Calculated effective hole mass and effective electron mass of crystals that contain sulfur

The calculations used optB86b-vdW as implemented in VASP. They were carried out for 16 crystals that contain sulfur. The table gives the resulting effective hole mass and effective electron mass. The geometries come from a prior relaxation with PBE+D3(BJ). The mean atomic mass is not a result of the calculations. It follows from the formula.

| crystal | structure | hole mass (mₑ) | mean atomic mass (u) | electron mass (mₑ) |
|---|---|---|---|---|
| YBiSe2S | R3m | 0.84 | 97.6 | 0.273 |
| MoSeS | R3m | 0.76 | 69.0 | 0.585 |
| TaReS4 | Pm | 0.76 | 82.6 | 0.665 |
| WSeS | R3m | 0.71 | 98.3 | 0.491 |
| MoS2 | R3m | 0.68 | 53.4 | 0.606 |
| SnS2 | CdI2 type | 0.66 | 60.9 | 0.382 |
| HfS2 | CdI2 type | 0.63 | 80.9 | 0.553 |
| ZrS2 | CdI2 type | 0.60 | 51.8 | 0.568 |
| PtSnS4 | P2/m | 0.49 | 73.7 | 0.529 |
| ZrSn3S8 | P-3m1 | 0.44 | 58.7 | 0.580 |
| ZrHf3Se2S6 | Pm | 0.40 | 81.4 | 0.469 |
| Bi4Te3S3 | Cm | 0.31 | 131.5 | 0.293 |
| GaInSeS | R3m | 0.26 | 73.9 | 0.122 |
| In2SeS | P-3m1 | 0.17 | 85.2 | 0.094 |
| BiSbTe2S | R3m | 0.16 | 123.6 | 0.225 |
| In4Se3S | P3m1 | 0.11 | 91.0 | 0.070 |

The table shows a tendency. A larger effective electron mass usually comes with a larger effective hole mass. ZrSn3S8 does not fit this pattern when set beside YBiSe2S. Its effective electron mass is larger, 0.580 mₑ against 0.273 mₑ. Its effective hole mass is smaller, 0.44 mₑ against 0.84 mₑ.

The 3 crystals that contain indium have a mean effective hole mass of 0.18 mₑ. The others have a mean of 0.57 mₑ. The effective hole mass ranges from 0.11 mₑ for In4Se3S to 0.84 mₑ for YBiSe2S.